Listed here are 12 crystals that contain palladium with their elastic constant C13, shear modulus and elastic constant C44. These are calculated values, obtained with SevenNet-0 in SevenNet, not measurements.

| crystal | C13 (GPa) | shear modulus (GPa) | C44 (GPa) |
|---|---|---|---|
| MnFeNiPd (P4mm) | 75 | 48 | 51.9 |
| CoNi2Pd (I4/mmm) | 173 | 55 | 94.3 |
| Fe2Co3Pd3 (R-3m) | 134 | 33 | 28.3 |
| ThPd2Ge2 (I4/mmm) | 116 | 19 | 12.9 |
| CrPdSb2 (P-3m1) | 84 | 19 | 36.6 |
| Co3NiPd4 (R-3m) | 107 | 58 | 52.8 |
| AlPd (R-3m) | 135 | 35 | 45.2 |
| NiPdSi (P3m1) | 125 | 19 | 29.6 |
| CoNi3Pd4 (R-3m) | 110 | 52 | 45.1 |
| Co3Pd2 (I4/mmm) | 150 | 62 | 108.8 |
| Co3Pd (P-6m2) | 93 | 59 | 43.2 |
| CoPdW8Si2 (P422) | 203 | 60 | 69.4 |

The 7 crystals that contain cobalt have a mean shear modulus of 54 GPa. For the others the mean is 28 GPa. As a rule, crystals with a higher elastic constant C44 also have a higher shear modulus, though the tendency is not strict. Compare MnFeNiPd with Co3Pd: the elastic constant C44 of MnFeNiPd is higher (51.9 GPa against 43.2 GPa), while its shear modulus is lower (48 GPa against 59 GPa). This runs against the tendency.